## Results for films that contain tellurium: work function and mean nearest-neighbour distance

For 8 films that contain tellurium, we calculated the work function and mean nearest-neighbour distance with PBE, using the unnamed plane-wave code. The results are collected in the table.

| crystal | crystal structure | film | work function (eV) | mean nearest-neighbour distance (Å) |
|---|---|---|---|---|
| Rb2NiTe2(010) | Immm | 16.3 Å | 3.554 | 2.9549 |
| La2ScWTe2(100) | – | 9 Å, W at the surface | 2.731 | 2.8516 |
| ZrGeTe(100) | P4/nmm | 9.6 Å | 4.256 | 2.8459 |
| Cd2TeSe(110) | – | 8 Å, Te at the surface | 4.719 | 2.8117 |
| PdTe2(001) | Pa-3 | 10.0 Å | 4.546 | 2.7260 |
| Ag5Te2Se3(110) | – | 10 Å, Te at the surface | 5.355 | 2.5952 |
| Pt3Te4(10-11) | R-3m | 3.5 Å | 4.998 | 2.5912 |
| Pd3Te4S2(10-10) | – | 11 Å, S at the surface | 5.246 | 2.5614 |

Of all crystals in the table, Ag5Te2Se3(110) has the largest work function (5.355 eV), and La2ScWTe2(100) has the smallest work function (2.731 eV). As a tendency, a crystal with a larger work function has a smaller mean nearest-neighbour distance. One exception is Rb2NiTe2(010), whose work function of 3.554 eV is larger than the 2.731 eV of La2ScWTe2(100), whilst its mean nearest-neighbour distance, 2.9549 Å, is larger than 2.8516 Å.